What follows is a table of 14 point defects in crystals that contain cobalt. The maximum shift of a host atom and maximum atomic spin moment given for each were calculated in the unnamed plane-wave code with PBE.

| crystal | crystal structure | defect | max. shift of a host atom (Å) | max. spin moment of an atom (μB) |
|---|---|---|---|---|
| TiCoGe | P-62m | N interstitial, cell of 28 atoms | 0.3 | 0.462 |
| Ta4Co2N | Fd-3m | C interstitial, cell of 29 atoms | 0.1 | 0.653 |
| Co8Si3Ge | Pm | N interstitial, cell of 25 atoms | 0.4 | 0.662 |
| Al6CoIr5 | Cmmm | Al-on-Ir antisite (site 3 of 3), cell of 36 atoms | 0.1 | 0.698 |
| V2CoNiSi2 | P-4m2 | Co interstitial, cell of 25 atoms | 0.1 | 0.983 |
| FeCoB2 | Pmn2_1 | Co vacancy, cell of 31 atoms | 0.1 | 1.323 |
| AlCo | CsCl type | Co-on-Al antisite, cell of 32 atoms | 0.0 | 1.577 |
| CoRh | WC type | Rh-on-Co antisite, cell of 36 atoms | 0.0 | 2.004 |
| Cs2CoNiCl6 | P-3m1 | Cl vacancy, cell of 29 atoms | 0.2 | 2.483 |
| Zn5CoO6 | Cm | Zn vacancy (site 2 of 5), cell of 35 atoms | 0.7 | 2.580 |
| Al3FeCo4 | Im-3m | Co-on-Al antisite, cell of 32 atoms | 0.0 | 2.685 |
| Na2CoSnO4 | C2/m | Sn vacancy, cell of 31 atoms | 0.3 | 2.693 |
| Fe6Co5Ni | Pmmm | Co vacancy (site 1 of 3), cell of 23 atoms | 0.1 | 2.839 |
| LiCoF4 | P2_1/c | F vacancy (3-fold site), cell of 35 atoms | 0.5 | 2.903 |

If one sorts the table by maximum atomic spin moment, the maximum shift of a host atom shows no clear pattern along the list. Of all the crystals in the table, the F vacancy in LiCoF4 has the largest maximum atomic spin moment, 2.903 μB, and the N interstitial in TiCoGe the smallest, 0.462 μB.